### Maximum gap near the Fermi level and defect formation energy of point defects in crystals that contain selenium

The maximum gap near the Fermi level and defect formation energy of 12 point defects in crystals that contain selenium were computed with rev-vdW-DF2 in Quantum ESPRESSO. The table collects the results.

| crystal | crystal structure | defect | max. gap near the Fermi level (eV) | defect formation energy (eV) |
|---|---|---|---|---|
| W2TeSe3 | C2/m | Se vacancy (site 3 of 3), cell of 23 atoms | 0.556 | 3.4 |
| WMoSe2S2 | P-6m2 | Se-on-Mo antisite, cell of 24 atoms | 0.208 | 5.4 |
| Ge2SeS | Pmn2_1 | S-on-Se antisite, +2.4% biaxial strain in the (010) plane, cell of 32 atoms | 1.187 | −0.2 |
| HfSnSe4 | P-3m1 | Sn vacancy, cell of 23 atoms | 0.280 | 2.6 |
| GeSb2Se4 | – | Se vacancy (site 2 of 4), sheet, cell of 27 atoms | 0.203 | 1.6 |
| GeSe | Pnma | Ge vacancy, cell of 31 atoms | 0.762 | 1.0 |
| WMoTe2Se2 | P3m1 | Mo-on-Se antisite (next to 3 Mo), cell of 24 atoms | 0.290 | 4.8 |
| PdPtSe2S2 | P2_1/c | Se-on-S antisite, cell of 24 atoms | 0.264 | 0.2 |
| ZrSeS | C2/m | Zr interstitial, cell of 37 atoms | 0.220 | −1.9 |
| Sb4Se3S3 | P2_1/m | Sb vacancy (next to 5 S and 1 Se), cell of 39 atoms | 0.746 | 2.9 |
| SiSe2 | Ibam | Se interstitial, +1.5% biaxial strain in the (100) plane, cell of 37 atoms | 1.402 | 0.7 |
| WSe2 | P6_3/mmc | Se interstitial, +0.5% biaxial strain in the (0001) plane, cell of 25 atoms | 0.337 | 4.8 |

- No clear relation between the maximum gap near the Fermi level and the defect formation energy is apparent in these data.
- The defect formation energy is highest for the Se-on-Mo antisite in WMoSe2S2 and lowest for the Zr interstitial in ZrSeS.
- Crystals that contain tungsten (4 of them) have a mean defect formation energy of 4.6 eV, compared with 0.9 eV for the others.